## Minimum optical phonon frequency, mean nearest-neighbour distance and density of crystals that contain nitrogen

In the table that follows, each of 10 crystals that contain nitrogen is listed with its minimum optical phonon frequency, mean nearest-neighbour distance and density, as calculated in MACE with MACE-MPA-0.

| crystal | structure | min. optical phonon at Γ (cm⁻¹) | mean nearest-neighbour distance (Å) | density (g/cm³) |
|---|---|---|---|---|
| HfGeN2 | P4/nmm | -210.8 | 2.15 | 8.6 |
| Ti4Ta4CN7 | Amm2 | 36.5 | 2.13 | 10.5 |
| ZrWN2 | P-6 | 43.4 | 2.11 | 10.8 |
| Ti3NbN4 | P4/mmm | 97.0 | 2.11 | 6.1 |
| Sr4CoCuN4 | C2/m | 90.8 | 2.09 | 4.8 |
| Al2GaAsN2 | P2_1 | 110.5 | 2.02 | 4.4 |
| VZn4N4 | P-43m | -38.7 | 2.00 | 5.7 |
| ZnGeN2 | P3m1 | 127.5 | 1.90 | 5.7 |
| ScBN2 | R3m | 151.9 | 1.70 | 3.4 |
| ScInC3N6 | R3c | 70.7 | 1.41 | 3.0 |

Of all the crystals in the table, ZrWN2 has the highest density, 10.8 g/cm³, and ScInC3N6 the lowest, 3.0 g/cm³. There is a general tendency for the density to be higher in crystals whose mean nearest-neighbour distance is larger, even if not every pair follows it. A case that runs against it is HfGeN2, whose mean nearest-neighbour distance of 2.15 Å exceeds the 2.11 Å of ZrWN2, while its density of 8.6 g/cm³ is lower than the value for ZrWN2, 10.8 g/cm³. The same kind of reversal occurs for Al2GaAsN2 relative to ZnGeN2. Here Al2GaAsN2 is the crystal with the larger mean nearest-neighbour distance, 2.02 Å as opposed to 1.90 Å, while its density turns out to be lower than that of ZnGeN2 (4.4 g/cm³ against 5.7 g/cm³). A similar mean nearest-neighbour distance does not guarantee a similar density. For ZrWN2 and Sr4CoCuN4 the mean nearest-neighbour distance is 2.11 Å and 2.09 Å, but the density is 10.8 g/cm³ and 4.8 g/cm³. In the table of phonon frequencies, a negative entry should not be read as a frequency below zero. It is the usual way of writing an imaginary frequency, and an imaginary frequency tells us that the structure is not stable in this form.